Maximum atomic spin moment and density of states near the Fermi level across point defects in crystals that contain cobalt

The table lists the maximum atomic spin moment and density of states near the Fermi level of 10 point defects in crystals that contain cobalt, all calculated with AM05 in VASP. All crystals entered the calculations in structures previously relaxed with PBEsol.

```
crystal      crystal structure                                             defect  max. spin moment of an atom (μB)  DOS within 0.4 eV of the Fermi level (states/eV per atom)
Fe5Co3                   Im-3m                         Ni-doped, cell of 32 atoms                              2.64                                                       0.75
Ti2Al3Co                  Pmm2                                           16.7% Ga                              0.78                                                       0.81
Co3Mo                 P6_3/mmc                                            16.7% W                              0.28                                                       0.92
LiCo2                 P6_3/mmc  Li-on-Co antisite (site 1 of 2), cell of 36 atoms                              1.58                                                       0.99
Fe2Co3Ni2Pt               Pmmm                                             25% Mn                              3.09                                                       1.01
Co2Pd                     Immm                                             25% Ni                              1.83                                                       1.07
Co2AuSn                   Pmmm      25% In, +1% biaxial strain in the (100) plane                              0.34                                                       1.16
Co                         fcc                         Zr-doped, cell of 27 atoms                              1.63                                                       1.16
Co3Si                 P6_3/mmc                         Fe-doped, cell of 24 atoms                              1.80                                                       1.34
TaNbCo4                  F-43m                Co-on-Nb antisite, cell of 24 atoms                              1.09                                                       1.46
```

Of all entries, Fe2Co3Ni2Pt with 25% Mn has the largest maximum atomic spin moment, 3.09 μB, and Co3Mo with 16.7% W the smallest, 0.28 μB. The density of states near the Fermi level and the maximum atomic spin moment show no clear relation in this table.